## A table of crystals of three elements with their formation energy, maximum atomic spin moment and degree of spin polarisation near the Fermi level

The values in the table were not taken from experiment but calculated with PBE+D3(BJ) in GPAW 26.7.0: they gave the formation energy, maximum atomic spin moment and degree of spin polarisation near the Fermi level of 15 crystals of three elements. The mean atomic mass needed no calculation of the kind described above, since it followed from the formula alone.

| crystal | structure | formation energy (eV/atom) | max. spin moment of an atom (μB) | mean atomic mass (u) | degree of spin polarisation (%) |
|---|---|---|---|---|---|
| Fe4TeS3 | P4mm | −0.427 | 0.180 | 55.9 | 7 |
| LiRu3S6 | P-3m1 | −0.513 | 0.344 | 50.3 | 8 |
| Re2Te3Se | P3m1 | 0.138 | 0.518 | 139.0 | 22 |
| VSbO4 | P-6m2 | −1.142 | 0.535 | 39.4 | 30 |
| TaMnS4 | P-6m2 | −0.861 | 1.276 | 60.7 | 31 |
| TiVTe4 | P2/m | −0.501 | 1.213 | 101.5 | 37 |
| VSnSe4 | C2/m | −0.446 | 0.926 | 80.9 | 42 |
| VBiSe4 | P3m1 | −0.285 | 1.291 | 96.0 | 42 |
| VPtTe4 | C2/m | −0.273 | 1.442 | 126.1 | 44 |
| V2TeS3 | P3m1 | −0.804 | 0.736 | 54.3 | 47 |
| VSnS4 | P-6m2 | −0.535 | 0.642 | 49.6 | 53 |
| VPtSe4 | C2/m | −0.434 | 1.262 | 93.7 | 61 |
| LaVSe4 | P2/m | −0.945 | 1.426 | 84.3 | 62 |
| VSn2S6 | P-3m1 | −0.620 | 1.147 | 53.4 | 86 |
| VClO | Pmmn | −1.794 | 1.823 | 34.1 | 100 |

As a rule, though not without exceptions, the crystals with the larger maximum atomic spin moment were also those with the higher degree of spin polarisation near the Fermi level. Comparing TaMnS4 with VSnS4 gave a counterexample. The maximum atomic spin moment of TaMnS4, 1.276 μB, was larger than that of VSnS4, 0.642 μB, whereas its degree of spin polarisation near the Fermi level, 31 %, was lower than the 53 % found for VSnS4.

The 11 crystals that contain vanadium had a mean maximum atomic spin moment of 1.131 μB, against 0.580 μB for the rest. In this set, the maximum atomic spin moment ranged from 0.180 μB for Fe4TeS3 to 1.823 μB for VClO.